Calculated change in volume per atom and distance to the site's neighbours for point defects in crystals that contain bismuth

All values in the table come from PBE+D3(BJ) calculations in the unnamed plane-wave code, and they cover the change in volume per atom and distance to the site's neighbours of 15 point defects in crystals that contain bismuth.

```
crystal       crystal structure                      defect  change in volume (%)  mean distance to neighbours (Å)
BiSbTe2Se                    Cm  Pb-doped, cell of 30 atoms                -0.389                             3.15
Bi4Te3                     R-3m   P-doped, cell of 28 atoms                -1.923                             2.77
BiI                         P-1  Te-doped, cell of 32 atoms                -1.333                             2.99
Bi3SbTe3Se3                  Cm  Pb-doped, cell of 30 atoms                -0.354                             3.12
BiSbTeSe2                   R3m   I-doped, cell of 35 atoms                 1.424                             3.16
BiSb3Te3S3                  R3m                     16.7% P                -4.040                             2.68
Bi2Sb4Te9                    Cm   P-doped, cell of 30 atoms                -2.527                             2.93
Bi3SbTe6                    R3m                    16.7% Sn                -1.366                             3.10
Bi3SbTe5Se                   P1  Ti-doped, cell of 30 atoms                -2.326                             2.81
Bi2Te3                     R-3m   I-doped, cell of 35 atoms                 1.029                             3.24
BiSb3Te6                     P1  As-doped, cell of 30 atoms                -2.553                             2.99
Bi3Te2S                   P-3m1   O-doped, cell of 36 atoms                -1.746                             2.33
Bi3Sb3Te5Se4                 P1   P-doped, cell of 30 atoms                -1.991                             2.72
Bi2TeI                     R-3m  As-doped, cell of 32 atoms                -1.919                             2.85
Bi2Se3                     R-3m                     16.7% P                -4.175                             2.73
```

Broadly speaking, a crystal with a larger distance to the site's neighbours also has a larger change in volume per atom, but the pattern is not strict. As-doped BiSb3Te6 doesn't follow this. Its distance to the site's neighbours is larger than that of O-doped Bi3Te2S (2.99 Å against 2.33 Å), yet its change in volume per atom, -2.553 %, is smaller than the -1.746 % of O-doped Bi3Te2S. Looking at distance to the site's neighbours, I-doped Bi2Te3 comes out highest at 3.24 Å and O-doped Bi3Te2S lowest at 2.33 Å.